### Density and volume per atom of crystals that contain titanium

For 6 crystals that contain titanium, the table reports the density and volume per atom. These are calculated values: VASP was used with PBEsol throughout. Please keep in mind that the mean atomic mass follows from the formula alone and did not come out of the calculations.

| crystal | structure | mean atomic mass (u) | density (g/cm³) | volume per atom (Å³) |
|---|---|---|---|---|
| HfTiSi2O8 | I-4 | 34.21 | 6.2 | 9.2 |
| HfTiGe2O8 | Pm | 41.63 | 4.1 | 16.8 |
| ZrTi3Nb2N6 | P4/mmm | 42.06 | 6.9 | 10.2 |
| HfTi2SiO8 | Pmm2 | 35.86 | 5.2 | 11.4 |
| Ti2Pt2SnPb | P-4m2 | 135.30 | 11.3 | 19.9 |
| MgTiH3 | Cmcm | 15.04 | 2.8 | 8.8 |

The density ranges from 2.8 g/cm³ for MgTiH3 to 11.3 g/cm³ for Ti2Pt2SnPb. There is a tendency, with some exceptions, for the density to be higher in crystals where the mean atomic mass is higher. Not every pair follows the trend. HfTiGe2O8, whose mean atomic mass is higher than that of HfTiSi2O8 (41.63 u versus 34.21 u), has a density of 4.1 g/cm³, which is lower than the 6.2 g/cm³ found for HfTiSi2O8. In HfTiGe2O8 the volume per atom is 16.8 Å³, while in HfTiSi2O8 it is 9.2 Å³. This larger volume is why HfTiGe2O8 is the less dense of the two, despite its heavier atoms.